The following table holds calculated values of the band gaps for 11 crystals that contain tellurium. The calculations were done with optB88-vdW in VASP. Before these calculations, the structures were relaxed with r2SCAN. The mean atomic mass is listed for reference. It follows from the formula and is not a result of the calculations.

| crystal | mean atomic mass (u) | band gap (eV) |
|---|---|---|
| MgHg4Te5 (I-4m2) | 146 | 0.00 |
| GaAgHg2Te4 (I-42m) | 136 | 0.00 |
| MgZnCd2Te4 (Cm) | 103 | 0.99 |
| Mg2Cd3Te5 (R3m) | 102 | 0.98 |
| MgCd4Te3Se2 (R3m) | 101 | 0.20 |
| Zn2CdTe2Se (Cm) | 96 | 0.60 |
| Mn4GeTe5 (R-3m) | 93 | 0.00 |
| MgZn2Te3 (Cmc2_1) | 90 | 1.43 |
| Zn2Cd2TeS3 (R3m) | 72 | 0.00 |
| Mg2Cd2TeS3 (R3m) | 62 | 0.25 |
| MoTe3O12 (P4/mmm) | 42 | 0.17 |

In this table, the mean atomic mass does not follow the band gap in any clear way. For the 4 crystals that contain zinc, the mean band gap is 0.76 eV. For the remaining ones, it is 0.23 eV.